# Films with (001) faces that contain chlorine: calculated ionisation energy and minimum direct gap

The table below gives ionisation energy and minimum direct gap for 9 films with (001) faces that contain chlorine. All values were obtained from r2SCAN calculations carried out in VASP 6.6.1.

| crystal | crystal structure | film | ionisation energy (eV) | minimum direct gap (eV) |
|---|---|---|---|---|
| AgCl(001) | rock salt | 16.6 Å | 5.68 | 2.681 |
| TlCl(001) | rock salt | 15.8 Å | 5.54 | 2.873 |
| CsAgCl2(001) | Cmcm | 11.1 Å | 5.67 | 3.272 |
| CdCl2(001) | Pnnm | 7.8 Å | 8.09 | 3.483 |
| CsCl(001) | rock salt | 3.5 Å | 5.92 | 5.199 |
| BaCl2(001) | Pnma | 18.7 Å | 6.91 | 5.707 |
| CaCl2(001) | Pnnm | 8.2 Å | 7.47 | 5.889 |
| NaCl(001) | rock salt | 11.2 Å | 7.04 | 5.949 |
| CsClO4(001) | F-43m | 12.1 Å | 7.41 | 6.319 |

As a rule, though not without exceptions, the crystals with the larger minimum direct gaps also show the higher ionisation energies. NaCl(001) runs against this trend. Its minimum direct gap is larger than that of CdCl2(001) (5.949 eV against 3.483 eV), yet its ionisation energy is lower (7.04 eV against 8.09 eV).